**Survey of Young's modulus and mean nearest-neighbour distance across crystals that contain indium**

We consider 14 crystals that contain indium. Their Young's modulus and mean nearest-neighbour distance were computed in MACE 0.3.16 at the MACE-MPA-0 level and are listed below.

```
crystal      structure  Young's modulus (GPa)  mean nearest-neighbour distance (Å)
LiMn2InTe4       I-42m                     28                               2.7645
ScInSi2O7         C2/c                    171                               1.7293
AlInSe2         P4/mmm                     53                               2.8571
Mn6GaInC2       P4/mmm                    223                               2.1159
AlGaInAs3           Cc                     70                               2.5073
Al4In4SbAs7         Pm                     66                               2.5372
YAl2InO6            R3                    204                               1.9982
Ga3InAs4         Pm-3m                     84                               2.7266
InS          rock salt                     47                               2.8262
AlGa4InN6         P3m1                    229                               1.9628
In3Ag2           P-3m1                     16                               2.8856
InCuSnBi          P3m1                     28                               2.8192
Al3InCd2O8          Cm                    127                               1.9656
Sc4AlInN6         Cmmm                    326                               2.1793
```

Crystals with a larger mean nearest-neighbour distance tend to have a lower Young's modulus. The rule is not strict. Not every pair follows this. Sc4AlInN6 has a mean nearest-neighbour distance of 2.1793 Å, and ScInSi2O7 one of 1.7293 Å. The Young's modulus of Sc4AlInN6 is higher, however, at 326 GPa compared with 171 GPa.

AlInSe2 is a further exception. Its mean nearest-neighbour distance is larger than that of LiMn2InTe4, 2.8571 Å against 2.7645 Å. Yet its Young's modulus is higher, 53 GPa against 28 GPa. At the top of the range lies In3Ag2, with a mean nearest-neighbour distance of 2.8856 Å. At the bottom lies ScInSi2O7, with 1.7293 Å.